**Table of crystals of three elements with band gaps**

For 14 crystals of three elements I ran HSE06@PBE calculations in GPAW 26.7.0. The table gives the resulting band gaps. Before computing the values, I relaxed the structures with PBE+D3(BJ). I took the mean atomic mass from the formula, not from the calculations.

| crystal | band gap (eV) | mean atomic mass (u) |
|---|---|---|
| HgPbS2 (R3m) | 1.01 | 117.98 |
| CaCdI4 (P2/m) | 3.19 | 110.01 |
| ZnSnTe2 (R3m) | 0.25 | 109.82 |
| SnPb3O4 (Pm) | 2.37 | 100.54 |
| LiBiBr4 (C2/m) | 3.18 | 89.26 |
| In2PBr (Pmn2_1) | 0.61 | 85.13 |
| HfPt2S6 (C2/m) | 1.50 | 84.56 |
| PdPtCl4 (Pc) | 2.24 | 73.88 |
| Zn3SeS2 (C222) | 2.20 | 56.54 |
| Be2Br3Cl (Cm) | 6.72 | 48.86 |
| SiGeP2 (Cm) | 0.81 | 40.67 |
| AgNO2 (Imm2) | 2.95 | 38.47 |
| AlBP2 (P-6m2) | 1.35 | 24.93 |
| AlB5N6 (R32) | 5.19 | 13.76 |

Of all entries, Be2Br3Cl has the largest band gap (6.72 eV) and ZnSnTe2 the smallest (0.25 eV). The mean atomic mass does not track the band gap here, as far as I can see.